# Overview of density of states near the Fermi level and surface energy in films with (110) faces

The values below are density of states near the Fermi level and surface energy of 7 films with (110) faces, computed with LDA as implemented in FLEUR MaX-R8.1.

| crystal | crystal structure | film | DOS within 0.2 eV of the Fermi level (states/eV per atom) | surface energy (J/m²) |
|---|---|---|---|---|
| TaMo4(110) | I4/m | 5.0 Å | 1.0 | 3.64 |
| ZrHfC2(110) | P4/mmm | 11.5 Å | 0.2 | 2.04 |
| ScSb(110) | rock salt | 10.2 Å | 0.4 | 1.31 |
| Ru(110) | fcc | 13.2 Å | 1.1 | 3.45 |
| MnCrGe2(110) | Heusler | 4.1 Å | 0.8 | 1.25 |
| CeTe(110) | CsCl type | 10.6 Å | 4.2 | 0.77 |
| RuSi(110) | CsCl type | 12.3 Å | 0.3 | 1.97 |

In this table, surface energy and density of states near the Fermi level show no clear relation. Of all entries, CeTe(110) has the highest density of states near the Fermi level, 4.2 states/eV per atom, and ZrHfC2(110) the lowest, 0.2 states/eV per atom.